**Distance to the site's neighbours, change in volume per atom and density of states near the Fermi level of point defects in crystals that contain silicon**

Here are the calculated distance to the site's neighbours, change in volume per atom and density of states near the Fermi level of 9 point defects in crystals that contain silicon. Method: PBEsol, run in VASP 6.6.1.

```
crystal    crystal structure                                            defect  mean distance to neighbours (Å)  change in volume (%)  DOS within 0.4 eV of the Fermi level (states/eV per atom)
LaRu2Si2              I4/mmm                        Ni-doped, cell of 25 atoms                           2.4466                -1.238                                                        0.6
TaNbSi2                 Pmm2                                            25% Ga                           2.8537                 1.250                                                        0.4
TiSi2                   Cmcm                                             5% Sb                           2.8464                 2.621                                                        0.3
PdPtSi2               Pmn2_1                                            25% Zn                           2.6434                 0.243                                                        0.3
Pt4Si3Ge              P2_1/m                                          6.25% Ag                           2.7265                 0.645                                                        0.3
Pd2SiGe               P2_1/m                                          12.5% Zn                           2.6352                -0.040                                                        0.3
Si2GeSn                  R3m  25% Sb, −2.4% biaxial strain in the (0001) plane                           2.7917                 1.231                                                        0.2
Si3GeC2                   Cm                         P-doped, cell of 24 atoms                           1.8571                -0.289                                                        0.2
Si5Ge2Sn3                R3m                                           6.67% P                           2.4485                -0.175                                                        0.2
```

In most cases, the crystal with the larger change in volume per atom also has the larger distance to the site's neighbours. The trend fails for TiSi2 with 5% Sb and TaNbSi2 with 25% Ga. TiSi2 with 5% Sb has the larger change in volume per atom of the two, 2.621 % against 1.250 %. Still, its distance to the site's neighbours is smaller, at 2.8464 Å against 2.8537 Å. In distance to the site's neighbours, P-doped Si3GeC2 sits at the bottom with 1.8571 Å. TaNbSi2 with 25% Ga sits at the top with 2.8537 Å.